## Calculated density, density of states near the Fermi level and volume per atom for crystals of space group P4/mmm that contain oxygen

For 17 crystals of space group P4/mmm that contain oxygen, the table gives the density, density of states near the Fermi level and volume per atom as calculated with PBEsol in VASP.

<table>
<tr><th>crystal</th><th>density (g/cm³)</th><th>DOS within 0.2 eV of the Fermi level (states/eV per atom)</th><th>volume per atom (Å³)</th></tr>
<tr><td>CdHgO2</td><td>10.478</td><td>0.171</td><td>13.7</td></tr>
<tr><td>HfNbO4</td><td>8.997</td><td>0.732</td><td>10.3</td></tr>
<tr><td>TiNbPb2O6</td><td>8.555</td><td>0.242</td><td>12.6</td></tr>
<tr><td>CsLaPb2O6</td><td>8.377</td><td>0.204</td><td>15.5</td></tr>
<tr><td>La2HfMnO6</td><td>8.018</td><td>0.388</td><td>12.6</td></tr>
<tr><td>SrNb2PbO6</td><td>7.328</td><td>0.308</td><td>13.1</td></tr>
<tr><td>BaGa2SnO6</td><td>7.053</td><td>0.393</td><td>11.6</td></tr>
<tr><td>Sr2SnPbO6</td><td>6.942</td><td>0.024</td><td>14.3</td></tr>
<tr><td>Ba2ZrVO6</td><td>6.418</td><td>0.251</td><td>13.3</td></tr>
<tr><td>Ca2TaBiO6</td><td>6.343</td><td>0.113</td><td>14.8</td></tr>
<tr><td>MgCu3O4</td><td>6.303</td><td>0.581</td><td>9.2</td></tr>
<tr><td>La2Ti2SeO5</td><td>6.282</td><td>0.365</td><td>14.1</td></tr>
<tr><td>Sr2FeCoO6</td><td>5.916</td><td>0.366</td><td>10.8</td></tr>
<tr><td>ReMoO6</td><td>5.824</td><td>0.159</td><td>13.5</td></tr>
<tr><td>Ca2HfNbO6</td><td>5.711</td><td>0.226</td><td>13.0</td></tr>
<tr><td>Sr2VGaO6</td><td>5.690</td><td>0.093</td><td>11.4</td></tr>
<tr><td>CaCoCO2</td><td>4.462</td><td>0.678</td><td>10.6</td></tr>
</table>

The volume per atom ranges from 9.2 Å³ for MgCu3O4 to 15.5 Å³ for CsLaPb2O6. The volume per atom and the density of states near the Fermi level mostly move in opposite directions in this table. La2Ti2SeO5 and Sr2VGaO6 break the tendency. The volume per atom is larger for La2Ti2SeO5 (14.1 Å³, against 11.4 Å³), while the density of states near the Fermi level is higher for La2Ti2SeO5 (0.365 states/eV per atom, against 0.093 states/eV per atom).

Such calculations say nothing about whether each crystal can be made. Some of the crystals listed exist only on paper.